Crystals that contain ruthenium: transverse speed of sound and mean nearest-neighbour distance

For 8 crystals that contain ruthenium, the transverse speed of sound and mean nearest-neighbour distance below were calculated with PET-OMat-S using UPET.

| crystal | structure | transverse speed of sound (km/s) | mean nearest-neighbour distance (Å) |
|---|---|---|---|
| Hf2TiRuN4 | Pmmm | 3.20 | 2.19 |
| Ni3RuSi4 | Pm | 3.73 | 2.32 |
| CoNiRu2Si8 | Cm | 3.20 | 2.34 |
| Cu3Ru | Pmmm | 2.36 | 2.49 |
| Fe4Co5NiRu2 | I4/mmm | 2.65 | 2.50 |
| Cu4Ru | R-3m | 2.60 | 2.56 |
| Ti2TaRu4W | P4/mmm | 1.87 | 2.70 |
| Ti2AlRu | Heusler | 2.22 | 2.72 |

Ni3RuSi4 has the highest transverse speed of sound in the table (3.73 km/s), Ti2TaRu4W the lowest transverse speed of sound (1.87 km/s). The mean nearest-neighbour distance mostly falls as the transverse speed of sound rises, being smaller in crystals whose transverse speed of sound is higher. Ni3RuSi4 and Hf2TiRuN4 run against the tendency. Ni3RuSi4 has the higher transverse speed of sound, 3.73 km/s against 3.20 km/s, yet the larger mean nearest-neighbour distance, 2.32 Å against 2.19 Å. Such calculations leave open whether all of these crystals can be made, and some have never existed beyond paper.